# Density of states near the Fermi level and Fermi velocity for a set of crystals of space group Fm-3m

The table lists the density of states near the Fermi level and Fermi velocity of 17 crystals of space group Fm-3m, calculated with r2SCAN in VASP 6.6.1. The column of mean atomic mass is derived from the formula of each crystal rather than calculated.

```
crystal	DOS within 0.2 eV of the Fermi level (states/eV per atom)	mean atomic mass (u)	mean Fermi velocity (×10⁵ m/s)
Au3Pb	0.3	199.5	10.502
InAu3	0.3	176.4	14.102
Au3Ge	0.2	165.9	12.138
NbW3	0.4	161.1	7.876
Ta3Nb	1.3	158.9	5.762
Ba3Sb	1.5	133.4	3.353
Pd3Sn	0.4	109.5	8.773
Cu3Bi	0.3	99.9	7.683
FeAg3	0.7	94.9	4.460
Fe3Pb	1.0	93.7	2.755
TaNi3	1.1	89.3	2.694
Ni3Sn	0.7	73.7	4.936
CoCu3	0.4	62.4	7.535
FeCu3	0.5	61.6	5.144
Si3Sn	0.5	50.7	13.601
CaMg3	0.5	28.2	6.832
Li3Ga	0.4	22.6	8.550
```

Of all crystals in the table, InAu3 has the highest Fermi velocity, at 14.102 ×10⁵ m/s. TaNi3 has the lowest, at 2.694 ×10⁵ m/s. For most crystals in the table, a higher Fermi velocity corresponds to a lower density of states near the Fermi level.

The trend is broken by Si3Sn and Cu3Bi. With 13.601 ×10⁵ m/s, Si3Sn has a higher Fermi velocity than Cu3Bi with 7.683 ×10⁵ m/s, but the density of states near the Fermi level of Si3Sn (0.5 states/eV per atom) is higher than that of Cu3Bi (0.3 states/eV per atom). Of the crystals in the table, 3 contain gold. Their mean Fermi velocity is 12.247 ×10⁵ m/s, while that of the others is 6.425 ×10⁵ m/s.